We computed the Poisson's ratio and longitudinal speed of sound of 10 crystals of 5 elements at the PBEsol level in VASP, and the table gathers the values.

\begin{tabular}{lrr}
\hline
crystal & Poisson's ratio & longitudinal speed of sound (km/s) \\
\hline
ZnCd3Te2SeS (Pm) & 0.36 & 3.50 \\
In2CdSnAs2P2 (Fmm2) & 0.30 & 4.30 \\
Ga2In2SbAsP2 (Pm) & 0.28 & 4.53 \\
Zn3SiGe2C3S3 (P31m) & 0.24 & 6.91 \\
CaMgGaAgSe4 (I-4) & 0.41 & 3.75 \\
AlGaIn2SbAs3 (Pmm2) & 0.28 & 4.34 \\
ZnCd3TeSe2S (Amm2) & 0.36 & 3.63 \\
Mg3Si2GeP3N3 (P31m) & 0.29 & 7.07 \\
Ga2CuPSeS (C222\_1) & 0.29 & 5.25 \\
BaSrScTaO6 (F-43m) & 0.25 & 6.65 \\
\hline
\end{tabular}

- The longitudinal speed of sound is highest for Mg3Si2GeP3N3 (7.07 km/s) and lowest for ZnCd3Te2SeS (3.50 km/s).
- On the whole, the Poisson's ratio falls as the longitudinal speed of sound rises.
- One departure concerns Mg3Si2GeP3N3 and Ga2In2SbAsP2. With 7.07 km/s, Mg3Si2GeP3N3 has a higher longitudinal speed of sound than Ga2In2SbAsP2 with 4.53 km/s, but its Poisson's ratio is higher: 0.29 compared with 0.28.
- Another case runs against the tendency as well. Although the longitudinal speed of sound of Ga2CuPSeS (5.25 km/s) is higher than that of AlGaIn2SbAs3 (4.34 km/s), the Poisson's ratio of Ga2CuPSeS is higher than that of AlGaIn2SbAs3, with 0.29 against 0.28.
- Splitting the table, we find a mean longitudinal speed of sound of 3.81 km/s for the 3 crystals that contain cadmium and of 5.50 km/s for all others.